Density of states near the Fermi level and distance to the site's neighbours, computed for point defects in crystals that contain silicon

GPAW calculations with r2SCAN supplied the density of states near the Fermi level and distance to the site's neighbours of the 7 point defects in crystals that contain silicon tabulated below.

| crystal | crystal structure | defect | DOS within 0.4 eV of the Fermi level (states/eV per atom) | mean distance to neighbours (Å) |
|---|---|---|---|---|
| TiSi2 | Cmcm | 25% Ga | 0.311 | 2.79 |
| TiTa3Si8 | C222 | 12.5% As | 0.271 | 2.75 |
| PtSi | Pnma | 25% Ga | 0.205 | 2.65 |
| CaAlSi | P-6m2 | Sn-doped, cell of 24 atoms | 0.327 | 2.56 |
| NiSi | P2_13 | 25% Cu | 0.406 | 2.45 |
| Co2NiSi6 | P-3m1 | 25% Fe | 0.312 | 2.31 |
| MoSiC2 | P6_3mc | 25% P | 0.525 | 2.20 |

MoSiC2 with 25% P shows the highest density of states near the Fermi level in the table (0.525 states/eV per atom), while PtSi with 25% Ga shows the lowest (0.205 states/eV per atom). The distance to the site's neighbours and the density of states near the Fermi level mostly move in opposite directions in this table. Compared with PtSi with 25% Ga, TiSi2 with 25% Ga has a larger distance to the site's neighbours, 2.79 Å against 2.65 Å. Even so, its density of states near the Fermi level of 0.311 states/eV per atom is higher than that of PtSi with 25% Ga, 0.205 states/eV per atom.